The minimum optical phonon frequency and elastic constant C12 of 13 crystals of space group P-6m2 were calculated with PET-OMat-S in UPET and are gathered in the table that follows.

```
crystal	min. optical phonon at Γ (cm⁻¹)	C12 (GPa)
Ni2Pd2SiGe	53.09	369.50
Pt4SiGe	-150.04	305.11
Pd4SiGe	-99.14	217.91
Ru6WMo	86.18	192.65
Nb3AlN4	56.18	168.20
ScTaMn4	77.23	155.49
Al6CoCu	-92.24	142.34
ZrVCo6Ge5	-86.97	110.11
InPd4	27.42	106.64
Cu2AgSb	83.88	94.00
Sc2Te2Se	51.94	59.38
Sr3BiP	40.95	30.49
Na6GeTe	31.37	18.62
```

Within this table there is no discernible connection between the elastic constant C12 and the minimum optical phonon frequency. Of the crystals in the table, Ru6WMo has the highest minimum optical phonon frequency, at 86.18 cm⁻¹, and Pt4SiGe has the lowest, at -150.04 cm⁻¹. Where the table gives a negative phonon frequency, that frequency is in fact imaginary, so the crystal is not stable in the structure shown.